The table lists electron affinity, ionisation energy and surface energy for 10 films with (010) faces that contain sulfur, calculated with PBE in GPAW.

```
crystal,crystal structure,film,electron affinity (eV),ionisation energy (eV),surface energy (J/m²)
HfTiS4(010),Pc,12.4 Å,5.190,6.185,0.7
SnPb2SeS2(010),Cm,6.4 Å,3.663,4.348,0.5
CuAgS2(010),P2_1/c,7.0 Å,5.252,5.333,0.5
SnS(010),Pnma,10.1 Å,4.178,5.105,0.4
GaInS3(010),Cm,5.8 Å,4.335,6.234,0.4
Pb6SeS5(010),C2/m,19.2 Å,4.097,4.334,0.4
Ge5Te4S(010),Cm,6.2 Å,4.272,4.971,0.3
Au2S3(010),Fdd2,10.8 Å,4.895,5.185,0.3
As2Te2S(010),C2/m,7.7 Å,4.327,5.118,0.1
GeSnS2(010),Cm,4.0 Å,3.636,4.907,0.1
```

A larger electron affinity mostly goes with a higher ionisation energy. Compared with GaInS3(010), CuAgS2(010) has a larger electron affinity (5.252 eV, 4.335 eV) and still a lower ionisation energy (5.333 eV, 6.234 eV). Crystals that contain tin (3 in all) average 3.826 eV in electron affinity, against 4.624 eV for the remaining ones.